Using VASP with HSE06, the ionisation energy, minimum direct gap and electron affinity were calculated for 9 films with (11-20) faces that contain selenium, and the results are collected in the table below. A separate method, PBEsol, was used to relax the crystal structures before these calculations were made.

<table>
<tr><th>crystal</th><th>crystal structure</th><th>film</th><th>ionisation energy (eV)</th><th>minimum direct gap (eV)</th><th>electron affinity (eV)</th></tr>
<tr><td>HgSe(11-20)</td><td>wurtzite</td><td>8.7 Å</td><td>5.944</td><td>1.47</td><td>4.5</td></tr>
<tr><td>Hg2SeS(11-20)</td><td>P3m1</td><td>8.5 Å</td><td>6.073</td><td>1.67</td><td>4.4</td></tr>
<tr><td>CdHgTeSe(11-20)</td><td>–</td><td>9 Å, Se at the surface</td><td>5.778</td><td>1.42</td><td>4.4</td></tr>
<tr><td>CdHgSeS(11-20)</td><td>R3m</td><td>8.5 Å</td><td>6.167</td><td>1.91</td><td>4.3</td></tr>
<tr><td>CdHg2Se3(11-20)</td><td>P3m1</td><td>6.5 Å</td><td>5.895</td><td>1.72</td><td>4.2</td></tr>
<tr><td>ZnCdHgSe3(11-20)</td><td>P3m1</td><td>8.4 Å</td><td>6.147</td><td>2.05</td><td>4.1</td></tr>
<tr><td>ZnHgSeS(11-20)</td><td>P3m1</td><td>6.0 Å</td><td>6.314</td><td>2.52</td><td>3.8</td></tr>
<tr><td>SnPb4TeSe4(11-20)</td><td>R3m</td><td>4.3 Å</td><td>4.997</td><td>1.87</td><td>3.1</td></tr>
<tr><td>Mg2TeSe(11-20)</td><td>–</td><td>9 Å, Se at the surface</td><td>6.657</td><td>3.52</td><td>3.1</td></tr>
</table>

The largest minimum direct gap is found for Mg2TeSe(11-20) and the smallest for CdHgTeSe(11-20), with values of 3.52 eV and 1.42 eV. In most cases, a crystal with a larger electron affinity has a smaller minimum direct gap. ZnCdHgSe3(11-20) and SnPb4TeSe4(11-20) go against this tendency. ZnCdHgSe3(11-20) has the larger electron affinity of the two (4.1 eV against 3.1 eV), but its minimum direct gap (2.05 eV) is larger than that of SnPb4TeSe4(11-20) (1.87 eV).